Calculations with r2SCAN in the unnamed plane-wave code gave the maximum atomic spin moment and maximum gap near the Fermi level for 14 point defects in crystals that contain boron, which are tabulated below.

```
crystal,crystal structure,defect,max. spin moment of an atom (μB),max. gap near the Fermi level (eV)
B4C,R-3m,"B vacancy (next to 6 B), cell of 59 atoms",0.1,0.38
AlGaB4N6,Cm,"N vacancy (site 6 of 6), cell of 35 atoms",0.1,1.33
BN,–,"25% Si, sheet",0.1,1.52
LiSiBO4,I-4,"Sn-doped, cell of 35 atoms",0.1,3.49
CuBSe2,I-42d,5% Bi,0.1,1.11
Al3BN4,Cmc2_1,"Al interstitial, cell of 33 atoms",0.2,1.50
AlBN2,Pmc2_1,"Pb-doped, cell of 32 atoms",0.2,2.01
Mg3BN3,P6_3/mmc,16.7% Ge,0.2,0.65
KZn2BBr2O3,R32,"As-doped, cell of 36 atoms",0.2,2.00
B,R-3m,"Be-doped, cell of 48 atoms",0.3,0.87
BC2N,P222_1,"N interstitial, −0.8% biaxial strain in the (010) plane, cell of 65 atoms",0.3,1.99
CuBC4N4,P-43m,"Se-doped, cell of 40 atoms",0.4,1.50
InAg2BSe4,I-4,"Ti-doped, cell of 32 atoms",0.9,0.55
FeBO3,R-3c,"B-on-Fe antisite, cell of 40 atoms",3.9,1.71
```

- The maximum gap near the Fermi level ranged from 0.38 eV for the B vacancy in B4C to 3.49 eV for Sn-doped LiSiBO4.
- No clear relation between the maximum gap near the Fermi level and the maximum atomic spin moment was found in this table.
- The mean maximum gap near the Fermi level was 2.40 eV among the 3 crystals that contain oxygen and 1.22 eV among the others.